Log entry, films that contain silicon: minimum direct gap, mean nearest-neighbour distance, ionisation energy and electron affinity

What follows are 15 films that contain silicon with their minimum direct gap, mean nearest-neighbour distance, ionisation energy and electron affinity. Every value comes from our own PBEsol calculations in the unnamed plane-wave code.

| crystal | crystal structure | film | minimum direct gap (eV) | mean nearest-neighbour distance (Å) | ionisation energy (eV) | electron affinity (eV) |
|---|---|---|---|---|---|---|
| Hf2TiSi3C6(11-20) | – | 10 Å, Ti at the surface | 0.810 | 1.92 | 4.11 | 3.6 |
| SiGe2Pb(100) | Pmn2_1 | 8.4 Å | 0.314 | 2.48 | 4.69 | 4.5 |
| SrCu2SiS4(100) | I-42m | 9.2 Å | 1.345 | 2.27 | 4.90 | 3.6 |
| Si2GeC(100) | Pmn2_1 | 10.1 Å | 0.692 | 1.99 | 4.91 | 4.6 |
| Si3GeC(010) | Cm | 3.5 Å | 1.336 | 1.96 | 5.16 | 4.3 |
| Zn2SiO4(010) | Pbam | 4.7 Å | 1.765 | 1.82 | 5.18 | 3.4 |
| Si5Se2O8(10-10) | – | 7 Å, Se at the surface | 1.410 | 1.74 | 6.11 | 4.7 |
| Y2Si2O7(110) | C2/m | 5.4 Å | 3.773 | 1.73 | 6.15 | 2.4 |
| Si3N4(0001) | P6_3/m | 5.8 Å | 2.335 | 1.66 | 6.22 | 3.9 |
| Si2N2O(010) | Cmc2_1 | 5.5 Å | 2.798 | 1.63 | 6.41 | 3.8 |
| Sc2TiSiO7(010) | Cm | 8.7 Å | 3.914 | 1.77 | 6.41 | 2.5 |
| Al2Ga2SiO8(001) | C2/m | 7.5 Å | 1.585 | 1.79 | 6.63 | 5.1 |
| LaTaSiGeO8(100) | I-4m2 | 10.4 Å | 2.640 | 1.78 | 6.94 | 4.3 |
| LaTaSi2O8(100) | I-4m2 | 6.9 Å | 3.344 | 1.73 | 7.24 | 4.0 |
| SiGeO4(100) | P2_1 | 4.3 Å | 4.428 | 1.65 | 8.30 | 4.0 |

On the whole, the mean nearest-neighbour distance goes down as the minimum direct gap goes up. Expect some exceptions. Take Sc2TiSiO7(010) (minimum direct gap 3.914 eV, mean nearest-neighbour distance 1.77 Å) and Si3N4(0001) (minimum direct gap 2.335 eV, mean nearest-neighbour distance 1.66 Å). The first has the larger minimum direct gap, but its mean nearest-neighbour distance is larger, which goes against the trend. The largest mean nearest-neighbour distance belongs to SiGe2Pb(100), with 2.48 Å, and the smallest mean nearest-neighbour distance to Si2N2O(010), with 1.63 Å.